# Results for crystals of space group P4/mmm: calculated elastic constant C13, Drude plasma energy and formation energy

Listed below are the elastic constant C13, Drude plasma energy and formation energy of 6 crystals of space group P4/mmm, as obtained from calculations at the r2SCAN level with the unnamed plane-wave code.

```
crystal	C13 (GPa)	Drude plasma energy (eV)	formation energy (eV/atom)
TaVW2	193.99	7.69	-0.0333
Ta3Ru2W	177.09	3.88	-0.3323
ZrTaAl2	98.51	5.34	-0.3562
NbIr	196.03	7.87	-0.5845
Al2NiCu	133.75	6.65	-0.4728
PtWMo2	247.99	7.54	-0.0475
```

Of all entries, PtWMo2 has the highest elastic constant C13 and ZrTaAl2 the lowest elastic constant C13, at 247.99 GPa and 98.51 GPa respectively. In the majority of cases, the crystals of higher elastic constant C13 are also those of higher Drude plasma energy. One departure from the trend concerns Ta3Ru2W and ZrTaAl2. With 177.09 GPa against 98.51 GPa, Ta3Ru2W has the higher elastic constant C13, but its Drude plasma energy (3.88 eV) is lower than that of ZrTaAl2 (5.34 eV). Taking separately the 3 crystals that contain tungsten, one finds a mean elastic constant C13 of 206.36 GPa for them and of 142.76 GPa for the rest.